Distance to the site's neighbours and change in volume per atom computed for point defects in crystals that contain carbon

The distance to the site's neighbours and change in volume per atom given here for 12 point defects in crystals that contain carbon are results of SevenNet-0 calculations carried out with SevenNet 0.13.0.

| crystal | crystal structure | defect | mean distance to neighbours (Å) | change in volume (%) |
|---|---|---|---|---|
| Si4SnC5 | R3m | B-doped, cell of 30 atoms | 1.7962 | -2.423 |
| Si3C5 | P-43m | Al-doped, cell of 64 atoms | 1.8302 | 1.499 |
| Hf2SiC | Imm2 | B-doped, cell of 32 atoms | 2.0490 | 0.883 |
| Si5SnC6 | P3m1 | B-doped, cell of 48 atoms | 2.1125 | 0.351 |
| CoCO3 | R-3c | 25% Cu | 2.1162 | -0.898 |
| TiNbCN | P3m1 | W-doped, cell of 36 atoms | 2.1769 | 0.224 |
| Hf2Ti3C5 | R-3m | 16.7% W | 2.1953 | 0.001 |
| SiC | wurtzite | P-doped, cell of 48 atoms | 2.2068 | 2.397 |
| Ti3CN2 | P-3m1 | 16.7% Hf | 2.2419 | 4.223 |
| HfSiC2 | R3m | In-doped, cell of 28 atoms | 2.2580 | 3.016 |
| MgCdC2O6 | R-3 | Ca-doped, cell of 40 atoms | 2.3142 | 4.030 |
| TaWCN | Pmm2 | 25% Bi | 2.4924 | 3.191 |

Among the crystals listed, the change in volume per atom is largest for Ti3CN2 with 16.7% Hf at 4.223 % and smallest for B-doped Si4SnC5 at -2.423 %. Crystals with a larger change in volume per atom tend to have a larger distance to the site's neighbours as well. This does not hold for Al-doped Si3C5 and Hf2Ti3C5 with 16.7% W. The change in volume per atom of Al-doped Si3C5 is larger, 1.499 % against 0.001 %, while its distance to the site's neighbours is smaller, 1.8302 Å against 2.1953 Å.